For this part of the report we calculated the effective electron mass and band gap of 6 crystals of space group Cmc2_1 using PBE+D3 in CP2K 2026.2, and the results are collected in the table. For the crystal structures we relied on a previous relaxation done with PBEsol. We did not need any calculation for the mean atomic mass, because it comes straight from the formula.

```
crystal,electron mass (mₑ),band gap (eV),mean atomic mass (u)
Si2As2O,0.38,1.09,44.40
AlGa2N3,0.23,2.69,34.74
Na2GeO3,0.43,3.13,27.77
Al2GaN3,0.28,3.42,27.62
Si2P2O,0.42,1.38,26.82
Li2GeO3,0.53,3.74,22.42
```

In general, the band gap goes down as the mean atomic mass goes up, although not in every case. One case that goes against this is Na2GeO3 compared with Si2P2O. With a mean atomic mass of 27.77 u against 26.82 u, Na2GeO3 has the higher mean atomic mass, but its band gap of 3.13 eV is larger than the 1.38 eV of Si2P2O. The largest band gap we found belongs to Li2GeO3, at 3.74 eV. The smallest belongs to Si2As2O, at 1.09 eV. We should keep in mind that PBE+D3 usually underestimates band gaps compared with measurements.